Calculations with PBEsol in GPAW gave the volume per atom and shear modulus of 14 crystals of two elements shown in the table. The mean atomic mass is not a calculated result. It follows from the chemical formula.

```
crystal	structure	volume per atom (Å³)	mean atomic mass (u)	shear modulus (GPa)
CdTe	wurtzite	33.87	120.0	14.1
AlSb	zinc blende	29.11	74.4	29.1
GeSb	rock salt	23.45	97.2	36.9
SnS	Pnma	23.29	75.4	23.9
SrO	zinc blende	21.44	51.8	14.1
TaAs	NiAs type	16.99	127.9	111.3
ZrZn2	cubic Laves	16.03	74.0	59.4
SnC	zinc blende	15.88	65.4	88.5
InF3	R-3c	14.96	43.0	20.3
WSi	Cmmm	14.26	106.0	85.4
SnO2	Pbcn	11.87	50.2	83.0
HfO2	P4_2/nmc	10.92	70.2	83.0
FeSi	CsCl type	10.34	42.0	117.8
SiO2	I4_1/amd	8.75	20.0	151.9
```

The 3 crystals that contain silicon have a mean shear modulus of 118.4 GPa. For the others, the mean is 51.2 GPa. Crystals with a higher shear modulus tend to have a smaller volume per atom. TaAs and SnO2 do not follow this tendency. The shear modulus of TaAs is higher (111.3 GPa vs. 83.0 GPa), yet its volume per atom is larger than that of SnO2 (16.99 Å³ vs. 11.87 Å³).